To get a feel for how such data can be read, we start from a table of 9 crystals that contain phosphorus. Their net spin moment per atom outside the frozen 4f shells, volume per atom and formation energy were calculated with PBE in VASP 6.6.1. The mean atomic mass in the table is not a result of the calculations. It follows directly from the chemical formula.

```
crystal	net moment per atom, without frozen 4f (μB)	volume per atom (Å³)	mean atomic mass (u)	formation energy (eV/atom)
Dy4Fe7P2 (Pbam)	1.15	16.7	85	-0.257
Tm5Fe9P7 (Amm2)	0.09	14.2	74	-0.725
Tb2MnCo11P7 (Pm)	0.17	12.1	59	-0.789
Er2Mn12P7 (P-6)	0.76	12.7	58	-0.715
Sm2Fe12P7 (P-6)	0.04	12.2	57	-0.699
NdNi2P4 (Fddd)	0.00	16.4	55	-0.711
Pr2Mn9Cr3P7 (P-6)	0.52	13.5	55	-0.591
SmCo3P7 (R-3c)	0.00	15.4	49	-0.329
DyNi4P12 (Im-3)	0.00	14.5	45	-0.371
```

Looking only at the mean atomic mass, we could hardly tell Tb2MnCo11P7 (59 u) from Er2Mn12P7 (58 u). Their net spin moment per atom outside the frozen 4f shells, on the other hand, is clearly different, with 0.17 μB and 0.76 μB. There is a clear trend between the mean atomic mass and the net spin moment per atom outside the frozen 4f shells. On the whole, the crystals with a higher mean atomic mass also show a larger net spin moment per atom outside the frozen 4f shells. The comparison of Tm5Fe9P7 with Er2Mn12P7 goes against the trend. Although Tm5Fe9P7 has the higher mean atomic mass of the two, 74 u rather than 58 u, its net spin moment per atom outside the frozen 4f shells is smaller: 0.09 μB against 0.76 μB. As a rule, volumes from PBE are slightly larger than measured values, so the densities are a little too low.